Calculated densities of states near the Fermi level of crystals that contain beryllium

For 6 crystals that contain beryllium I calculated the densities of states near the Fermi level with r2SCAN, running the calculations in GPAW 26.7.0. The table lists the results. All structures come from an earlier relaxation with PBEsol, and I used them as they were. The column with the mean atomic mass comes from the formulas, not from the calculations.

| crystal | structure | DOS within 0.2 eV of the Fermi level (states/eV per atom) | mean atomic mass (u) |
|---|---|---|---|
| BeCo2Si | Heusler | 0.3 | 39 |
| BeAu2 | I4/mmm | 0.2 | 134 |
| BeGeAs2 | R3m | 0.0 | 58 |
| BePbSeS | Pmm2 | 0.0 | 82 |
| BeNi | CsCl type | 0.5 | 34 |
| BeAlB | half-Heusler | 0.0 | 16 |

Across this table, the mean atomic mass shows no clear dependence on the density of states near the Fermi level.